### Mean nearest-neighbour distances of crystals that contain germanium

The following table gives mean nearest-neighbour distances for 17 crystals that contain germanium, as calculated by VASP 6.6.1 at the PBE level. The column for mean atomic mass is computed from the formula alone.

\begin{tabular}{lrrr}
\hline
crystal & structure & mean nearest-neighbour distance (Å) & mean atomic mass (u) \\
\hline
Ge3PbSe4 & Pm-3m & 2.92 & 92.6 \\
SrZn2Ge2 & I4/mmm & 2.75 & 72.7 \\
EuZn2Ge2 & P4/nmm & 2.68 & 85.6 \\
ScRe6Ge6 & P6/mmm & 2.65 & 122.9 \\
GeSnSb4Se8 & P1 & 2.64 & 93.6 \\
Sc2Ru2SiGe & Pmn2\_1 & 2.56 & 65.5 \\
Cu2GeBiP & P4mm & 2.56 & 87.9 \\
LiBe2GeSn & P4/nmm & 2.54 & 43.3 \\
Ru2MoSi4Ge2 & Cm & 2.49 & 61.7 \\
ZrSi4Ge5 & I-4m2 & 2.45 & 56.7 \\
Ni4SiGe & C2/m & 2.36 & 55.9 \\
Si6Ge3Pb2C5 & P3m1 & 2.11 & 53.8 \\
Ge5C3 & P3m1 & 2.00 & 49.9 \\
Hf2TiGeO8 & Pmmm & 1.98 & 50.5 \\
GeSn2N4 & P2\_1/m & 1.95 & 52.3 \\
Mg2Zn2Ge3SnO12 & R3 & 1.95 & 35.4 \\
ZnGeO3 & Ibam & 1.81 & 37.2 \\
\hline
\end{tabular}

Mean nearest-neighbour distance and mean atomic mass tend to rise together across the table. LiBe2GeSn and Si6Ge3Pb2C5 do not follow this tendency. The mean nearest-neighbour distance of LiBe2GeSn is larger (2.54 Å vs. 2.11 Å), yet its mean atomic mass is lower than that of Si6Ge3Pb2C5 (43.3 u vs. 53.8 u). A further exception is SrZn2Ge2, which has the larger mean nearest-neighbour distance (2.75 Å against 2.64 Å for GeSnSb4Se8), yet its mean atomic mass is lower than that of GeSnSb4Se8 (72.7 u against 93.6 u). The largest value of mean nearest-neighbour distance belongs to Ge3PbSe4 (2.92 Å), the smallest to ZnGeO3 (1.81 Å).